For this exercise I calculated the band gaps of 10 crystals of space group R-3m with WC, running FLEUR, and collected the results in the table below. For the structures themselves I relied on a prior relaxation with r2SCAN. I did not calculate the mean atomic mass. It comes directly from the chemical formula. Keep in mind that WC usually gives band gaps that are smaller than measured.

| crystal | mean atomic mass (u) | band gap (eV) |
|---|---|---|
| GaAl3N4 | 25.84 | 3.1 |
| GaInN2 | 53.14 | 0.5 |
| LaTlS2 | 101.85 | 2.0 |
| TlBiS2 | 119.37 | 0.4 |
| LaTlSe2 | 125.31 | 1.6 |
| Bi2Se3 | 130.97 | 0.0 |
| NbW | 138.37 | 0.0 |
| LaTlTe2 | 149.62 | 1.1 |
| Ir3Pb2Se2 | 164.14 | 0.0 |
| LaIr3 | 178.89 | 0.0 |

I find a steady decrease in the band gap along LaTlS2 2.0 eV, LaTlSe2 1.6 eV, LaTlTe2 1.1 eV, a series in which just one element moves down a group. Crystals with a larger band gap mostly have a lower mean atomic mass. Among the exceptions I count LaTlSe2 and GaInN2. Here the crystal with the larger band gap, LaTlSe2 (1.6 eV against 0.5 eV), has the higher mean atomic mass (125.31 u against 53.14 u).